### Calculated maximum atomic spin moment, formation energy and volume per atom for crystals of space group R-3c that contain oxygen

Here you will find calculated values of the maximum atomic spin moment, formation energy and volume per atom for 11 crystals of space group R-3c that contain oxygen. The calculations were done with PBE+U in VASP. Please keep in mind that the mean atomic mass follows from the formula alone and did not come out of the calculations. Not every crystal here is known to be makeable. Calculations like these cannot settle that, and some of the crystals exist only on paper.

```
crystal,max. spin moment of an atom (μB),formation energy (eV/atom),mean atomic mass (u),volume per atom (Å³)
Ca3LiVO6,0.00,-2.97,24.9,11.87
Ca3MnCrO6,4.24,-2.78,29.4,12.15
Sr3LiVO6,0.00,-2.88,37.9,13.57
Mg3FeIrO6,4.20,-1.95,37.9,10.72
SrFe3O4,3.74,-1.81,39.9,12.89
Sr3MnFeO6,3.76,-2.58,42.7,13.59
Sr3Co2O6,0.00,-2.28,43.3,12.70
Ba3LiVO6,0.00,-2.81,51.4,15.46
Ba3MgMnO6,3.15,-2.77,53.4,15.26
Ba3GaNiO6,1.49,-2.37,57.9,15.07
Ba3GdRhO6,6.84,-2.86,69.8,16.56
```

Of all crystals in the table, SrFe3O4 has the highest formation energy (−1.81 eV/atom) and Ca3LiVO6 the lowest (−2.97 eV/atom). Knowing the formation energy of a crystal in this set does not tell you much about its maximum atomic spin moment. Although Ba3LiVO6 and Ba3MgMnO6 are almost equal in formation energy (−2.81 eV/atom against −2.77 eV/atom), the maximum atomic spin moment of Ba3LiVO6 is 0.00 μB and that of Ba3MgMnO6 is 3.15 μB.